### A survey of crystals that contain indium: computed Poisson's ratio, formation energy and maximum zone-centre phonon frequency without LO shift

Calculations with MACE 0.3.16 at the MACE-MPA-0 level supply the Poisson's ratio, formation energy and maximum zone-centre phonon frequency without LO shift of the 9 crystals that contain indium assembled in the table.

```
crystal     structure  Poisson's ratio  formation energy (eV/atom)  max. phonon at Γ, no LO shift (cm⁻¹)
Hf2InN       P6_3/mmc           0.2812                     -1.0373                                 368.3
In2Ni3Pd        P-6m2           0.3159                     -0.1069                                 243.3
Li2ScInS4      P222_1           0.3138                     -1.2764                                 388.3
ScInS2            R3m           0.2642                     -1.3025                                 315.5
In2TeSe        P4/mmm           0.3269                     -0.1268                                  82.9
GaIn2Sb2As       Imm2           0.3039                     -0.1550                                 204.5
Sc3In2N5         Immm           0.2273                     -1.0477                                 580.7
Cs4VInP4         I222           0.3633                     -0.3911                                 332.1
InBAsN           P3m1           0.3398                     -0.0356                                 558.7
```

ScInS2 has the lowest formation energy in the table, -1.3025 eV/atom, whereas that of InBAsN, -0.0356 eV/atom, is the highest. On the whole, the Poisson's ratio and the formation energy rise together: where the Poisson's ratio is higher, the formation energy is usually higher too. One pair that goes against it is Cs4VInP4 and In2Ni3Pd. Although Cs4VInP4 has the higher Poisson's ratio, 0.3633 compared with 0.3159, its formation energy of -0.3911 eV/atom is lower than the -0.1069 eV/atom of In2Ni3Pd. The comparison of In2Ni3Pd and Li2ScInS4 is instructive: their Poisson's ratios, 0.3159 and 0.3138, nearly coincide, yet their formation energies of -0.1069 eV/atom and -1.2764 eV/atom are clearly apart.